For 6 crystals that contain selenium I calculated the minimum direct gap and effective hole mass with TASK, using VASP, and collected the results below. Before these calculations, the structures had been relaxed with r2SCAN. Mean atomic mass comes from the formula alone, not from the calculations.

| crystal | structure | minimum direct gap (eV) | mean atomic mass (u) | hole mass (mₑ) |
|---|---|---|---|---|
| ZnCdHgSe3 | Imm2 | 1.207 | 102.5 | 0.3 |
| BeCd2Se3 | Cc | 2.689 | 78.5 | 0.5 |
| MgInAsSe | R3m | 1.675 | 73.3 | 0.2 |
| Ga2Se2S | Imm2 | 2.718 | 65.9 | 1.2 |
| Al2Se2S | Imm2 | 3.681 | 48.8 | 1.3 |
| CuSeCN | P6_3mc | 3.025 | 42.1 | 0.6 |

Minimum direct gap and mean atomic mass tend to move in opposite directions here. The crystals with a larger minimum direct gap mostly show a lower mean atomic mass. BeCd2Se3 and MgInAsSe go against this. BeCd2Se3 has the larger minimum direct gap of the two (2.689 eV against 1.675 eV), yet its mean atomic mass is higher: 78.5 u against 73.3 u. Of all the crystals here, ZnCdHgSe3 has the smallest minimum direct gap, 1.207 eV, and Al2Se2S the largest, 3.681 eV.